This table covers 10 elemental crystals. Its columns show the volume per atom and density. Each value is the result of a calculation with r2SCAN, done in the unnamed code.

```
crystal  structure  volume per atom (Å³)  density (g/cm³)
Te          Pmc2_1                  32.7             6.48
Se           Pm-3m                  22.4             5.84
Rb           Pm-3n                  95.7             1.48
Cs          P6/mmm                 125.1             1.76
Os         diamond                  21.0            15.05
Ag             bcc                  17.5            10.26
Cr            R-3m                  11.3             7.62
Sr            Fmmm                  56.9             2.56
W           P6/mmm                  17.2            17.77
Cr             hcp                  11.7             7.39
```

The volume per atom ranges from 11.3 Å³ for Cr (R-3m) up to 125.1 Å³ for Cs. As a rule, the density goes down as the volume per atom goes up. It is a tendency, not a law. Os and Cr (hcp) go against the trend. The volume per atom is 21.0 Å³ for Os and 11.7 Å³ for Cr (hcp). But the density is 15.05 g/cm³ for Os and 7.39 g/cm³ for Cr (hcp), so it is higher for Os. Os has the larger volume per atom, but it is still denser than Cr (hcp). Density is the mean atomic mass over the volume per atom. The mean atomic mass of Os is 190 u, and that of Cr (hcp) is 52 u. The heavier atoms decide the matter.